Calculated shear modulus, formation energy and volume per atom of crystals that contain rhodium

The table below covers 16 crystals that contain rhodium. For each one it gives the shear modulus, formation energy and volume per atom as I computed them with PBE in the unnamed code. With PBE, volumes are usually a bit larger than measured and densities correspondingly a bit lower.

| crystal | shear modulus (GPa) | formation energy (eV/atom) | volume per atom (Å³) |
|---|---|---|---|
| Cs4PtRhF12 (P-3m1) | 6.3 | −2.2078 | 20.28 |
| AlRh (CsCl type) | 91.2 | −1.0794 | 13.52 |
| Y3ScRh4 (Im-3m) | 34.2 | −0.8450 | 19.40 |
| Al2CoRh (P4/mmm) | 107.0 | −0.8265 | 12.60 |
| LiRh2Si2 (P4/mbm) | 68.9 | −0.7570 | 13.64 |
| AlRh (R-3m) | 66.9 | −0.7091 | 14.26 |
| LaLuRh6B4 (P6/mmm) | 105.4 | −0.6763 | 13.47 |
| Rh2O3 (R-3c) | 99.7 | −0.6668 | 10.84 |
| MnRh2Sn (Heusler) | 37.4 | −0.4129 | 15.57 |
| AlRh (P3m1) | 58.0 | −0.3845 | 14.51 |
| AuRhSn2 (P-3m1) | 33.1 | −0.3314 | 21.29 |
| Zn2RhRu (Heusler) | 61.2 | −0.0697 | 13.82 |
| NiPtRh2Pb8 (P422) | 25.0 | −0.0354 | 23.12 |
| Pt5Rh3 (I4/mmm) | 94.0 | −0.0109 | 15.04 |
| RhRu3 (P-6m2) | 166.7 | −0.0015 | 13.85 |
| Co5Rh (Pmm2) | 101.9 | 0.0302 | 11.57 |

I get the highest shear modulus for RhRu3, 166.7 GPa, and the lowest shear modulus for Cs4PtRhF12, 6.3 GPa. The shear modulus and the volume per atom run against each other fairly well: a higher shear modulus mostly means a smaller volume per atom, with some exceptions. It doesn't hold for every pair. For Pt5Rh3 I get a shear modulus of 94.0 GPa and a volume per atom of 15.04 Å³, for Zn2RhRu a shear modulus of 61.2 GPa and a volume per atom of 13.82 Å³, so Pt5Rh3 has the higher shear modulus but its volume per atom is larger. The mean shear modulus is 41.8 GPa among the 3 crystals that contain platinum, against 79.4 GPa among those that don't.